# Results for crystals that contain phosphorus: mean nearest-neighbour distance, maximum zone-centre phonon frequency without LO shift and density

The table lists mean nearest-neighbour distance, maximum zone-centre phonon frequency without LO shift and density for 20 crystals that contain phosphorus. All values were calculated with GFN1-xTB in tblite.

| crystal | mean nearest-neighbour distance (Å) | max. phonon at Γ, no LO shift (cm⁻¹) | density (g/cm³) |
|---|---|---|---|
| In6As5P (P3m1) | 2.6171 | 335 | 5.4 |
| In7Sb2P5 (R3m) | 2.6073 | 337 | 5.0 |
| In4As3P (Pc) | 2.6036 | 329 | 5.4 |
| In8As5P3 (R3m) | 2.6018 | 348 | 5.2 |
| In7As2P5 (C2) | 2.5883 | 348 | 4.9 |
| In4AsP3 (Cm) | 2.5859 | 341 | 4.8 |
| Ga3SbAs3P (Pm) | 2.4748 | 334 | 5.3 |
| Ga4As3P (Pmm2) | 2.4709 | 304 | 4.7 |
| Ga3As2P (Imm2) | 2.4603 | 308 | 4.6 |
| Al3GaIn3P7 (R3m) | 2.4574 | 397 | 3.6 |
| Al2InAs2P (I-4m2) | 2.4335 | 396 | 4.2 |
| AlGa5As3P3 (Pm) | 2.4303 | 382 | 4.2 |
| AlP (wurtzite) | 2.4067 | 372 | 2.2 |
| Al4GaP5 (I-4) | 2.4048 | 385 | 2.6 |
| Al6GaAs6P (Cm) | 2.4047 | 408 | 3.9 |
| AlGaAsP3 (P3m1) | 2.3996 | 407 | 3.2 |
| Al8AsP7 (Cm) | 2.3976 | 389 | 2.5 |
| Al4SbP3 (R3m) | 2.3953 | 457 | 3.0 |
| B3AsP2 (Cmc2_1) | 1.9871 | 770 | 3.8 |
| B3P2N (P3m1) | 1.7900 | 970 | 3.0 |

A larger mean nearest-neighbour distance tends to go with a lower maximum zone-centre phonon frequency without LO shift. This is a tendency, not a strict rule. In7Sb2P5 and Ga4As3P go against this tendency. In7Sb2P5 has the larger mean nearest-neighbour distance of the two (2.6073 Å against 2.4709 Å). Yet its maximum zone-centre phonon frequency without LO shift is higher: 337 cm⁻¹ against 304 cm⁻¹. For B3P2N the maximum zone-centre phonon frequency without LO shift is 970 cm⁻¹, the highest value here. For Ga4As3P it is 304 cm⁻¹, the lowest value.